Calculated band gap, volume per atom and density for crystals that contain zinc

Below are 15 crystals that contain zinc. For each one, the table gives band gap, volume per atom and density. The values come from PBE calculations in Quantum ESPRESSO 7.5.

```
crystal        structure  band gap (eV)  volume per atom (Å³)  density (g/cm³)
ZnCd2S3            I-4m2            1.2                23.902            4.474
Mg3ZnO4             Cmmm            3.2                 9.756            4.304
Mg2ZnCdAgAu        P-6m2            0.0                18.785            7.827
CaZnCu4O6           Pmm2            0.0                11.610            5.431
Ba3ZnP2Se         P4/mmm            0.4                34.618            4.237
Zn2GaSi          Heusler            0.0                16.774            5.657
La2Ti3ZnO10        I-4m2            2.1                12.627            5.316
Ca4ZnO5             I4/m            3.1                13.300            3.817
ZnCuO2               R3m            0.0                11.989            5.572
ZnSnTeSe             R3m            0.2                28.873            5.617
ZnS          zinc blende            2.0                20.254            3.994
ZnO          zinc blende            0.6                12.302            5.492
Zn2InN              Cmcm            0.0                16.841            6.399
Zn2Hg2Te3Se         Pmm2            0.0                31.482            6.552
ZnHg3Se4           P-43m            0.0                28.753            7.096
```

There is a tendency here. A higher density mostly means a smaller band gap. The tendency does not hold for La2Ti3ZnO10 and Ba3ZnP2Se. The density is 5.316 g/cm³ for La2Ti3ZnO10 and 4.237 g/cm³ for Ba3ZnP2Se. The band gap is 2.1 eV for La2Ti3ZnO10 and 0.4 eV for Ba3ZnP2Se, so larger for La2Ti3ZnO10.

Band gaps calculated with PBE are usually smaller than measured ones.